Properties of crystals of space group C2: shear modulus and bulk modulus

The table lists the shear modulus and bulk modulus of 8 crystals of space group C2, as calculated with MACE-MPA-0+D3(BJ) in MACE.

```
crystal     shear modulus (GPa)  bulk modulus (GPa)
Si3SnO8                    23.9               13.32
Li3Al2GaS6                 18.4               27.03
HfSi4GeO12                 25.4               29.95
Si3CO8                     49.3               37.36
MgHfIn6O12                 16.6               96.36
LaScNb2O8                  50.0              142.16
ScHf2AlO7                  72.0              149.18
YScN2                     149.0              194.93
```

The highest bulk modulus in the table is found for YScN2 (194.93 GPa), the lowest for Si3SnO8 (13.32 GPa). Crystals with a higher bulk modulus mostly have a higher shear modulus as well. An exception is seen for MgHfIn6O12 and Si3SnO8: MgHfIn6O12 has the higher bulk modulus of the two (96.36 GPa against 13.32 GPa), yet its shear modulus is lower (16.6 GPa against 23.9 GPa). The 3 crystals that contain scandium have a mean bulk modulus of 162.09 GPa, against 40.80 GPa for the remaining crystals.

The synthesis of all of these crystals is not shown to be possible by such calculations. Some exist only on paper.